## Calculated values of mean nearest-neighbour distance and minimum direct gap for single layers

This table gives the mean nearest-neighbour distance and minimum direct gap of 9 single layers. All values were calculated with r2SCAN using VASP.

| crystal | mean nearest-neighbour distance (Å) | minimum direct gap (eV) |
|---|---|---|
| B2PN | 1.5581 | 2.14 |
| Ge3Sb2O9 | 1.7746 | 4.69 |
| Al3Se2S | 2.3903 | 2.32 |
| TiPtSe2S2 | 2.4079 | 0.99 |
| ZnSnS2 | 2.4231 | 2.30 |
| Mo4Se7S | 2.4874 | 1.54 |
| CdSe | 2.5545 | 1.65 |
| ScSbTeSe2 | 2.8170 | 0.86 |
| ScSbTe3 | 2.9442 | 1.18 |

Crystals with a larger mean nearest-neighbour distance tend to have a smaller minimum direct gap, although the trend is not without exceptions. The tendency does not hold for CdSe and TiPtSe2S2. The mean nearest-neighbour distance of CdSe is larger (2.5545 Å, against 2.4079 Å for TiPtSe2S2). Its minimum direct gap is larger (1.65 eV, against 0.99 eV).